None of the values below were measured. The density, formation energy and mean nearest-neighbour distance of these 14 crystals that contain tungsten were calculated with PBEsol in CP2K. The mean atomic mass is not a result of the calculations. It follows directly from the chemical formula.

\begin{tabular}{lrrrrr}
\hline
crystal & structure & density (g/cm³) & formation energy (eV/atom) & mean nearest-neighbour distance (Å) & mean atomic mass (u) \\
\hline
WGe2 & I4/mmm & 11.923 & 0.0213 & 2.695 & 109.70 \\
WMoSi3Ge & P4mm & 8.703 & -0.3525 & 2.602 & 72.78 \\
W3Mo & Ama2 & 16.949 & 0.1004 & 2.584 & 161.87 \\
TaCo3Ru3W & P4mm & 13.709 & -0.1217 & 2.574 & 105.60 \\
NiWSi2 & P4/mmm & 9.799 & -0.1590 & 2.548 & 74.68 \\
CoWP & Pnma & 12.786 & -0.5063 & 2.234 & 91.25 \\
TiWCN & R3m & 10.824 & -0.8499 & 2.118 & 64.43 \\
W2C & CdI2 type & 17.087 & -0.0386 & 2.110 & 126.56 \\
W2C & Pbcn & 17.146 & -0.1075 & 2.097 & 126.56 \\
VWC & I-4m2 & 11.785 & -0.2327 & 2.003 & 82.26 \\
Na4WMoO8 & F-43m & 4.364 & -2.1467 & 1.957 & 35.70 \\
WO3 & P6/mmm & 6.494 & -2.2430 & 1.895 & 57.96 \\
WGe3Pb3O12 & R3 & 6.108 & -1.5836 & 1.872 & 63.96 \\
WO3 & P4/ncc & 7.202 & -2.2902 & 1.824 & 57.96 \\
\hline
\end{tabular}

Looking at mean nearest-neighbour distance alone, WGe2 leads with 2.695 Å, and WO3 (P4/ncc) trails with 1.824 Å. By and large, the larger the mean nearest-neighbour distance, the higher the formation energy. Not every pair fits. With a mean nearest-neighbour distance of 2.602 Å, WMoSi3Ge is ahead of W2C (CdI2 type) at 2.110 Å, but its formation energy of -0.3525 eV/atom is lower than the -0.0386 eV/atom of W2C (CdI2 type).

A word of caution: calculations like these do not show that each crystal can be made, and some have never existed outside of paper.